Mean nearest-neighbour distance, lattice parameter b, density and band gap across a set of crystals of space group Pmmn

The 7 crystals of space group Pmmn in the following table are characterised by their mean nearest-neighbour distance, lattice parameter b, density and band gap, each value being the result of a calculation with vdW-DF-cx in SIESTA.

```
crystal  mean nearest-neighbour distance (Å)   b (Å)  density (g/cm³)  band gap (eV)
LuSBr                                   2.68  5.2661             5.93          2.489
NbNi3                                   2.51  5.0709             9.31          0.000
GaSBr                                   2.46  5.1156             4.48          1.330
CrSBr                                   2.42  4.6948             4.23          0.165
InBrO                                   2.35  4.1141             5.28          1.884
NiSBr                                   2.29  4.6521             4.96          0.000
CoSBr                                   2.29  4.3863             4.88          0.000
```

Of the crystals listed, LuSBr has the largest lattice parameter b, 5.2661 Å, and InBrO the smallest, at 4.1141 Å. Comparing the mean nearest-neighbour distance with the lattice parameter b, one finds that the two mostly rise together, a larger mean nearest-neighbour distance going with a larger lattice parameter b in most of the table. The tendency does not hold everywhere. Compared with NiSBr, InBrO has the larger mean nearest-neighbour distance (2.35 Å against 2.29 Å) but a lattice parameter b that is smaller, 4.1141 Å against 4.6521 Å.